Point defects in crystals that contain ruthenium: maximum atomic spin moment and change in volume per atom

Calculated values of maximum atomic spin moment and change in volume per atom are given below for 15 point defects in crystals that contain ruthenium. All were obtained with r2SCAN using the unnamed plane-wave code.

| crystal | crystal structure | defect | max. spin moment of an atom (μB) | change in volume (%) |
|---|---|---|---|---|
| VRu | CsCl type | Mn-doped, cell of 32 atoms | 3.884 | 1.000 |
| CaRuO3 | Pnma | N-doped, cell of 40 atoms | 1.194 | 0.003 |
| RuSi | P2_13 | Ir-doped, cell of 32 atoms | 0.130 | 0.298 |
| PtRu2 | Immm | Mn-doped, cell of 27 atoms | 3.523 | 0.045 |
| RuS2 | Pnnm | Mn-doped, cell of 24 atoms | 1.220 | -0.774 |
| Sr2RuSnO6 | I4/m | Pb-doped, cell of 40 atoms | 1.141 | 1.717 |
| AlRu | CsCl type | Mn-doped, cell of 32 atoms | 3.053 | -0.064 |
| Ba2Sr2RuMoO8 | Amm2 | Y-doped, cell of 42 atoms | 0.481 | -0.516 |
| BaRu2O6 | P-31m | Fe-doped, cell of 27 atoms | 2.245 | -0.872 |
| Ba2ZrRuO6 | P4/mmm | Cs-doped, cell of 40 atoms | 1.359 | 0.547 |
| TiRuPb2O6 | I4/m | 16.7% F | 0.613 | 6.149 |
| SrRuP2O8 | C2/m | As-doped, cell of 36 atoms | 1.254 | 1.277 |
| CaRuPb2O6 | R-3 | Sn-doped, cell of 30 atoms | 1.641 | -0.564 |
| SrRuTeO6 | P312 | N-doped, cell of 27 atoms | 1.377 | 0.579 |
| MnRu2Sb | Heusler | Co-doped, cell of 32 atoms | 3.831 | -0.456 |

The change in volume per atom ranges from -0.872 % for Fe-doped BaRu2O6 to 6.149 % for TiRuPb2O6 with 16.7% F. No systematic connection is found between the maximum atomic spin moment and the change in volume per atom of the crystals listed.